We calculated the effective hole mass and minimum direct gap of 10 crystals of three elements. The calculations used LDA (VWN) and were run in FLEUR MaX-R8.1. Before these calculations, the structures had been relaxed with rev-vdW-DF2. Unlike the other columns, the mean atomic mass was not calculated. It is taken from the formula.

| crystal | mean atomic mass (u) | hole mass (mₑ) | minimum direct gap (eV) |
|---|---|---|---|
| In2PI (P-6m2) | 97 | 5.08 | 0.72 |
| Zn2GeO3 (P3m1) | 42 | 1.89 | 1.04 |
| Lu2Ge2O5 (P-3m1) | 64 | 1.85 | 0.83 |
| MgGeO2 (P4mm) | 32 | 1.68 | 2.12 |
| MgPbO2 (P4mm) | 66 | 1.14 | 2.38 |
| ZnCdSe2 (P-3m1) | 84 | 0.78 | 0.78 |
| Sc2Ge2S5 (P-3m1) | 44 | 0.60 | 0.86 |
| WMoO4 (P-3m1) | 57 | 0.51 | 1.21 |
| TiPtS4 (P2/m) | 62 | 0.47 | 0.40 |
| Ge2SeS (P2_1/m) | 64 | 0.46 | 1.02 |

In2PI has the largest effective hole mass in the table, 5.08 mₑ. Ge2SeS has the smallest, 0.46 mₑ. No clear link between the mean atomic mass and the effective hole mass appears in these results. The 3 crystals that contain sulfur have a mean effective hole mass of 0.51 mₑ. The others have a mean of 1.85 mₑ.